The table below lists the Young's modulus, Poisson's ratio, density and longitudinal speed of sound of 9 crystals of space group P3m1 that contain copper, all of which I calculated with MACE-MPA-0 in MACE.

| crystal | Young's modulus (GPa) | Poisson's ratio | density (g/cm³) | longitudinal speed of sound (km/s) |
|---|---|---|---|---|
| AlCuO2 | 95.6 | 0.327 | 4.35 | 5.638 |
| CoNiCu | 207.9 | 0.299 | 8.91 | 5.596 |
| CuRu | 218.8 | 0.319 | 10.40 | 5.475 |
| CoCuPd | 171.2 | 0.323 | 9.68 | 5.054 |
| CoCuPt | 194.6 | 0.324 | 13.27 | 4.610 |
| In3CoCu | 99.4 | 0.309 | 8.32 | 4.065 |
| HfCo2Cu | 64.1 | 0.406 | 10.74 | 3.663 |
| Cu3Au3Sn5Sb | 47.9 | 0.384 | 9.52 | 3.108 |
| CuAgSnBi | 43.3 | 0.360 | 8.96 | 2.851 |

The Poisson's ratio ranges from 0.299 for CoNiCu to 0.406 for HfCo2Cu. As far as I can see, the Poisson's ratio tends to be lower where the Young's modulus is higher, with some exceptions. I noticed at least one case that does not fit. With 194.6 GPa, the Young's modulus of CoCuPt is higher than the 99.4 GPa of In3CoCu, but the Poisson's ratio of CoCuPt is higher, at 0.324 against 0.309.